### Results for antimony-doped crystals: distance to the site's neighbours and change in volume per atom

The following table gives the distance to the site's neighbours and change in volume per atom of 14 antimony-doped crystals. Every value in it was calculated with PET-OMat-S in UPET 0.3.1.

| crystal | crystal structure | defect | mean distance to neighbours (Å) | change in volume (%) |
|---|---|---|---|---|
| BaSrZrHfO6 | I-4 | Sb-doped, cell of 40 atoms | 2.05 | -0.58 |
| Si5SnC6 | Cm | Sb-doped, cell of 24 atoms | 2.10 | 3.44 |
| K2Sn2O3 | R-3m | Sb-doped, cell of 28 atoms | 1.97 | 0.15 |
| Al2GaAs3 | P3m1 | Sb-doped, cell of 24 atoms | 2.62 | 2.00 |
| MnS | R-3m | Sb-doped, cell of 28 atoms | 2.68 | 10.04 |
| SrAlSi | P-6m2 | Sb-doped, cell of 24 atoms | 2.66 | 2.18 |
| Sn3Te2Se | P-3m1 | Sb-doped, cell of 24 atoms | 3.08 | 0.28 |
| Zn2CdHgS4 | R3m | Sb-doped, cell of 32 atoms | 2.66 | 2.19 |
| Ag2Te | P2_1/c | Sb-doped, cell of 24 atoms | 2.91 | -0.75 |
| Pb3SeS2 | P2/m | Sb-doped, cell of 24 atoms | 3.10 | 1.65 |
| SnSiO4 | P2 | Sb-doped, cell of 36 atoms | 1.94 | 0.41 |
| Ta2NbN3 | P3 | Sb-doped, cell of 36 atoms | 2.20 | 1.13 |
| RuO2 | Pa-3 | Sb-doped, cell of 24 atoms | 2.06 | 2.61 |
| GeTe | R3m | Sb-doped, cell of 32 atoms | 2.79 | -0.44 |

Knowing the distance to the site's neighbours of a crystal in this table tells us little about its change in volume per atom. The distance to the site's neighbours hardly separates Sb-doped MnS from Sb-doped SrAlSi, at 2.68 Å and 2.66 Å, while the change in volume per atom does, at 10.04 % and 2.18 %.